## Computed volume per atom and density of crystals of two elements

The table lists the volume per atom and density of 12 crystals of two elements, calculated with BP86 in GPAW. The column of mean atomic mass is determined by the formula, not by the calculations.

\begin{tabular}{lrrrr}
\hline
crystal & structure & volume per atom (Å³) & mean atomic mass (u) & density (g/cm³) \\
\hline
ZnO & wurtzite & 12.22 & 41 & 5.5 \\
GaP & wurtzite & 21.32 & 50 & 3.9 \\
SiC & wurtzite & 10.61 & 20 & 3.1 \\
GaAs & wurtzite & 24.25 & 72 & 5.0 \\
AlN & wurtzite & 10.70 & 20 & 3.2 \\
SrAl4 & I4/mmm & 22.64 & 39 & 2.9 \\
SiC & P6\_3mc & 10.60 & 20 & 3.1 \\
TiO2 & P4\_2/mnm & 10.67 & 27 & 4.1 \\
MoTe2 & P6\_3/mmc & 27.92 & 117 & 7.0 \\
PtTe2 & CdI2 type & 26.19 & 150 & 9.5 \\
RuB2 & Pmmn & 9.08 & 41 & 7.5 \\
CdS & wurtzite & 26.02 & 72 & 4.6 \\
\hline
\end{tabular}

- PtTe2 has the highest density in the table, and SrAl4 has the lowest density.
- Crystals with a higher density tend to have a higher mean atomic mass as well.
- The trend does not hold for AlN and SrAl4. Although the density of AlN is higher (3.2 g/cm³ compared with 2.9 g/cm³), its mean atomic mass is lower, at 20 u against 39 u.
- More room per atom makes SrAl4 the less dense of the two. With 22.64 Å³ per atom against 10.70 Å³ for AlN, it is less dense despite its heavier atoms.